For this exercise we computed the change in volume per atom and distance to the site's neighbours of 16 point defects in crystals that contain oxygen with PBEsol, using VASP, and collected the results in the following table.

```
crystal    crystal structure                                           defect  change in volume (%)  mean distance to neighbours (Å)
AlBiO3                   R3c                       Si-doped, cell of 40 atoms                 −1.01                           1.8202
Ba4Nb2O9              P6_3/m                       Ti-doped, cell of 30 atoms                 −0.89                           1.8420
Hg6Si2O7                C2/m                       Zn-doped, cell of 30 atoms                 −0.49                           1.9257
HfSn3O8                 Pmmm                       Fe-doped, cell of 24 atoms                 −2.91                           1.9325
IrO2                P4_2/mnm                       Rh-doped, cell of 24 atoms                 −0.39                           1.9814
La2TaNbO8                 C2                        N-doped, cell of 24 atoms                  0.45                           1.9838
Ba2ZnWO6               Fm-3m                       Ta-doped, cell of 40 atoms                  0.21                           1.9893
WO3                   P4/ncc                       Hf-doped, cell of 32 atoms                  2.15                           2.0302
ZnO                rock salt                       Ga-doped, cell of 32 atoms                  1.27                           2.0405
ScGaCu2O4              P-3m1                       Zn-doped, cell of 32 atoms                  0.75                           2.1165
SiGe3O8                 C2/m                                         16.7% Bi                  7.40                           2.1254
PtRhO4                  Cmmm                       Bi-doped, cell of 24 atoms                  5.13                           2.1275
KCoO2                 P4/nmm                       Sr-doped, cell of 32 atoms                 −1.33                           2.5169
SnO2                  rutile                                           25% Ge                 34.67                           2.5487
BaZrO3              P6_3/mmc                       Cl-doped, cell of 30 atoms                  2.88                           2.8272
Cs2O                    R-3m  8.33% F, +2% biaxial strain in the (0001) plane                 21.31                           2.9582
```

The change in volume per atom ranges from −2.91 % for Fe-doped HfSn3O8 up to 34.67 % for SnO2 with 25% Ge. Crystals with a larger distance to the site's neighbours tend to have a larger change in volume per atom as well.

You can see an exception in Sr-doped KCoO2 and N-doped La2TaNbO8: Sr-doped KCoO2 has the larger distance to the site's neighbours of the two, 2.5169 Å compared with 1.9838 Å, and still its change in volume per atom (−1.33 %) is smaller than that of N-doped La2TaNbO8 (0.45 %). Although the distance to the site's neighbours of Sr-doped KCoO2 (2.5169 Å) is close to that of SnO2 with 25% Ge (2.5487 Å), the change in volume per atom is −1.33 % for Sr-doped KCoO2 and 34.67 % for SnO2 with 25% Ge.